Calculated density, band gap and lattice parameter a of crystals of space group P6_3/mmc that contain hydrogen

Using GPAW 26.7.0 at the PBEsol level, we have calculated the density, band gap and lattice parameter a of 7 crystals of space group P6_3/mmc that contain hydrogen. The results are collected in the table below. The mean atomic mass listed in the table is obtained from the composition alone and not from the calculations. Band gaps from PBEsol are usually underestimated in comparison with measurement.

```
crystal  density (g/cm³)  band gap (eV)   a (Å)  mean atomic mass (u)
Ba3ReH7             5.13            0.3  5.7402                    55
BaH2                4.76            1.6  4.3935                    46
Mg3ReH7             4.20            2.6  4.7863                    24
NaH                 1.23            3.1  3.9392                    12
Ca3ReH7             3.75            1.3  5.1504                    28
Sr3ReH7             4.60            0.8  5.4290                    41
CaH2                2.18            0.5  3.7807                    14
```

In broad terms, the lattice parameter a tends to be larger where the mean atomic mass is higher. Comparing BaH2 with Ca3ReH7 illustrates a departure from the trend. With a mean atomic mass of 46 u against 28 u, BaH2 might be expected to follow the pattern, yet its lattice parameter a of 4.3935 Å is smaller than the 5.1504 Å found for Ca3ReH7. The 4 crystals that contain rhenium have a mean lattice parameter a of 5.2765 Å, compared with 4.0378 Å for the remainder.